For 12 crystals that contain sulfur, the densities of states near the Fermi level listed here were obtained from calculations with rSCAN, carried out in GPAW 26.7.0. These calculations start from structures that had been relaxed with rev-vdW-DF2. The column of mean atomic mass is derived from the chemical formulae rather than from the calculations.

```
crystal    structure  mean atomic mass (u)  DOS within 0.2 eV of the Fermi level (states/eV per atom)
Pt2Te2SeS       P3m1                 126.1                                                       0.26
Hf2Te2SeS       P3m1                 120.5                                                       0.12
ReSnTe2S2      P-6m2                 104.0                                                       0.38
ReMoTe2S2      P-6m2                 100.2                                                       0.29
NbReTe2S2      P-6m2                  99.7                                                       0.98
ZrReTe2S2      P-6m2                  99.5                                                       0.92
TaMoTe2S2      P-6m2                  99.4                                                       0.67
Au2SnPbS5       P3m1                  97.8                                                       0.53
ReMoSe3S        P3m1                  91.9                                                       0.49
TiMoTe2S2      P-6m2                  77.2                                                       0.51
NbMoSe3S        P3m1                  76.3                                                       0.44
Li2SnPbS5       P3m1                  55.6                                                       0.25
```

Comparison of the density of states near the Fermi level with the mean atomic mass reveals no consistent tendency in either direction. Of the crystals in the table, NbReTe2S2 has the highest density of states near the Fermi level, at 0.98 states/eV per atom, and Hf2Te2SeS the lowest, at 0.12 states/eV per atom.